With HSEsol in VASP 6.6.1, the minimum direct gaps were calculated for 7 crystals of space group Imm2. The results are listed in the table. The crystal structures were relaxed beforehand with r2SCAN. This is a different method. No calculation gives the mean atomic mass. It is read from the formula.

```
crystal   minimum direct gap (eV)  mean atomic mass (u)
GaIn2N3                     1.004                    57
GaIn2Sb3                    0.316                   111
GaIn2As3                    0.506                    87
GaIn2P3                     1.610                    65
SiCO4                       7.366                    17
Cd3Te2Se                    1.222                   112
B3SbAs2                     2.024                    51
```

At the top of the range in minimum direct gap stands SiCO4, with 7.366 eV. At the bottom stands GaIn2Sb3, with 0.316 eV. A tendency is seen between mean atomic mass and minimum direct gap. Where the mean atomic mass is higher, the minimum direct gap is mostly smaller.

Against this tendency, the minimum direct gap of Cd3Te2Se (1.222 eV) is larger than that of GaIn2As3 (0.506 eV), although Cd3Te2Se has a higher mean atomic mass (112 u against 87 u). Of these crystals, 4 contain indium. Their mean minimum direct gap is 0.859 eV. For the others, it is 3.537 eV. No steady rise or fall in minimum direct gap is found down the group: GaIn2N3 1.004 eV, GaIn2P3 1.610 eV, GaIn2As3 0.506 eV, GaIn2Sb3 0.316 eV. Only one element is changed.